PET-MAD-S 1.6 calculations with UPET 0.3.1 were performed for 11 crystals of space group R-3, and the resulting elastic constant C33, density and Young's modulus are given in the table.

```
crystal    C33 (GPa)  density (g/cm³)  Young's modulus (GPa)
HfZnF6         70.15             5.18                     42
TiZnCl6        84.01             3.09                     53
Li2MoGeS6     118.12             3.53                     76
Si            140.72             2.56                    152
Pt2Bi3Sb      145.45            12.56                    101
HfCu2WO6      251.54             8.75                    195
MgSnO3        252.30             5.62                    220
TiCu2WO6      273.20             7.26                    218
MgGeO3        305.18             4.96                    266
Zr3CN         311.72             6.66                    259
MgSiO3        373.56             3.81                    328
```

A higher elastic constant C33 is generally accompanied by a higher Young's modulus, although the trend is not strict. One counterexample is found in Pt2Bi3Sb, whose elastic constant C33 is higher than that of Si (145.45 GPa against 140.72 GPa) while its Young's modulus is lower (101 GPa against 152 GPa).